The table lists net spin moment per atom and formation energy for 10 crystals of space group Pbam, calculated with PBE+U in VASP.

| crystal | net moment per atom (μB) | formation energy (eV/atom) |
|---|---|---|
| Sr3Eu2Sn2P6 | 1.08 | −0.87 |
| Mn4Sb2O9 | 1.07 | −1.84 |
| Al2Fe2Bi2O9 | 0.00 | −2.27 |
| Eu2GaNi2 | 2.82 | −0.18 |
| Al2Fe2As2O9 | 0.00 | −2.24 |
| Al2Fe2Sb2O9 | 0.00 | −2.29 |
| CrBe2O4 | 0.00 | −2.46 |
| Lu2Fe2O5 | 0.00 | −2.69 |
| Gd2SnS5 | 0.00 | −1.72 |
| Y2Ni2O5 | 0.00 | −2.58 |

In most cases, the larger the net spin moment per atom, the higher the formation energy. One exception: Mn4Sb2O9, with net spin moment per atom 1.07 μB, has a formation energy of −1.84 eV/atom, while Gd2SnS5, with net spin moment per atom 0.00 μB, has −1.72 eV/atom. So Mn4Sb2O9 has the larger net spin moment per atom but its formation energy is lower. Down one group, with the other element fixed, the formation energy does not change in one direction: Al2Fe2As2O9 −2.24 eV/atom, Al2Fe2Sb2O9 −2.29 eV/atom, Al2Fe2Bi2O9 −2.27 eV/atom.